Table of shear modulus, bulk modulus, density and volume per atom for crystals of space group Pm that contain sulfur

This report covers 7 crystals of space group Pm that contain sulfur. For each of them I calculated the shear modulus, bulk modulus, density and volume per atom with Stillinger-Weber in LAMMPS, and the table gives the values.

| crystal | shear modulus (GPa) | bulk modulus (GPa) | density (g/cm³) | volume per atom (Å³) |
|---|---|---|---|---|
| Zn4Cd4TeSe3S4 | 35.19 | 69 | 5.11 | 24.43 |
| Zn4TeSe2S | 33.68 | 79 | 5.10 | 23.57 |
| Zn2CdHgSe2S2 | 30.87 | 69 | 5.81 | 23.77 |
| Cd4TeSe2S | 29.22 | 52 | 5.61 | 28.39 |
| Zn2CdHgSe3S | 28.16 | 66 | 6.06 | 24.40 |
| Hg4TeSe2S | 18.06 | 52 | 8.13 | 28.59 |
| Zn2Hg4Te3Se2S | 18.01 | 52 | 7.37 | 28.27 |

The shear modulus ranges from 18.01 GPa for Zn2Hg4Te3Se2S to 35.19 GPa for Zn4Cd4TeSe3S4. Broadly, a crystal with a higher density has a lower shear modulus in these results. The trend does not hold for Zn4Cd4TeSe3S4 and Zn4TeSe2S. Although the density of Zn4Cd4TeSe3S4 is higher (5.11 g/cm³ compared with 5.10 g/cm³), its shear modulus of 35.19 GPa is higher than the 33.68 GPa of Zn4TeSe2S. Averaged over the 4 crystals that contain mercury, the shear modulus is 23.77 GPa. For the rest it is 32.70 GPa.